**The volume per atom, band gap and Debye temperature of crystals of space group Fd-3m**

Here are 14 crystals of space group Fd-3m, each with its volume per atom, band gap and Debye temperature as calculated by PBEsol. The calculations were run in the unnamed code.

```
crystal   volume per atom (Å³)  band gap (eV)  elastic Debye temperature (K)
Y2Mn2O7                   10.9          1.171                         679.17
ScInN2                    11.9          1.634                         593.47
LiAl                      15.8          0.000                         581.30
Lu2Ti2O7                  11.2          2.581                         556.70
Sn2As2O7                  12.2          2.298                         505.97
Lu2Zr2O7                  12.6          2.198                         492.07
Lu2Sn2O7                  12.4          2.711                         486.93
Lu2Hf2O7                  12.5          2.478                         448.91
LiGa                      14.6          0.000                         364.02
LiZn                      13.9          0.000                         362.73
TiO2                      24.1          3.327                         360.36
Sr2NF                     18.4          1.442                         355.88
CsIn                      36.9          0.000                         136.80
RbIn                      33.8          0.000                         132.48
```

The Debye temperature ranges from 132.48 K for RbIn up to 679.17 K for Y2Mn2O7. Crystals with a higher Debye temperature tend to have a smaller volume per atom. The tendency does not hold everywhere. Compared with Lu2Sn2O7, LiAl has a higher Debye temperature (581.30 K against 486.93 K) but a larger volume per atom (15.8 Å³ against 12.4 Å³). In the series Lu2Ti2O7 556.70 K, Lu2Zr2O7 492.07 K, Lu2Hf2O7 448.91 K, only one element changes, moving down a group of the periodic table, and the Debye temperature falls at every step. Of the crystals in the table, 3 contain indium. Their mean Debye temperature is 287.58 K, against 472.19 K for the others.